## Calculated estimated Vickers hardness and formation energy for crystals that contain antimony

Here are estimated Vickers hardness and formation energy for 17 crystals that contain antimony. All values come from PET-OMat-S calculations run in UPET 0.3.1.

```
crystal,estimated Vickers hardness (GPa),formation energy (eV/atom)
BSb (wurtzite),13,0.39
GaBSbAs (Pmm2),6,0.18
AlIn4Sb5 (R3m),3,-0.11
AlGaInSb3 (P6_3mc),3,-0.11
Al5Ga3In2Sb10 (Pm),4,-0.12
Ga7InSb8 (F-43m),4,-0.13
GaAlSb2 (Pmn2_1),4,-0.14
Ga2In2Sb3As (R3m),3,-0.15
Al3In5Sb6As2 (Pm),3,-0.15
In2SbAs (P-4m2),3,-0.16
Al3Sb2As (P3m1),5,-0.23
Ga3In2SbAs4 (Cm),4,-0.24
Ga4SbAs2P (Pm),6,-0.27
Al2In2SbAs3 (Pm),4,-0.27
Al2In2SbAsP2 (Pmm2),5,-0.29
Al2Ga2SbAs3 (Cmm2),5,-0.32
Al6Sb2As3P (C2),5,-0.36
```

The formation energy runs from -0.36 eV/atom for Al6Sb2As3P up to 0.39 eV/atom for BSb. Formation energy and estimated Vickers hardness look unrelated in this set, at least as far as we can tell from the table. Splitting the table: the 3 crystals that contain phosphorus average -0.31 eV/atom in formation energy, the rest -0.11 eV/atom.